# A survey of sheets that contain chlorine: computed electron affinity and minimum direct gap

The table below collects the electron affinity and minimum direct gap of 13 sheets that contain chlorine, all of which were calculated at the PBEsol level with VASP.

```
crystal       electron affinity (eV)  minimum direct gap (eV)
Hg3SiPb2Cl18                     6.1                      1.3
MgGeBr5Cl                        5.4                      1.8
SrSbSe2Cl                        5.1                      0.4
In2PICl2                         5.1                      0.2
HgGeCl6                          4.9                      2.5
CdHgCl4                          4.8                      2.8
GeSnPCl                          4.4                      1.3
Bi2PICl2                         3.9                      1.3
YCl3                             3.3                      5.1
Mg2Br3Cl                         3.2                      3.5
LuCl3                            2.9                      5.3
LaClO                            2.9                      4.2
CaMg2Cl6                         2.7                      5.5
```

On the whole, the minimum direct gap and the electron affinity move in opposite directions: where the minimum direct gap is larger, the electron affinity is usually smaller. A counterexample is provided by HgGeCl6, whose minimum direct gap is larger than that of Bi2PICl2 (2.5 eV against 1.3 eV) while its electron affinity is larger (4.9 eV against 3.9 eV). A further exception is found in Hg3SiPb2Cl18 and In2PICl2: Hg3SiPb2Cl18 has the larger minimum direct gap (1.3 eV against 0.2 eV), yet its electron affinity of 6.1 eV is larger than the 5.1 eV of In2PICl2.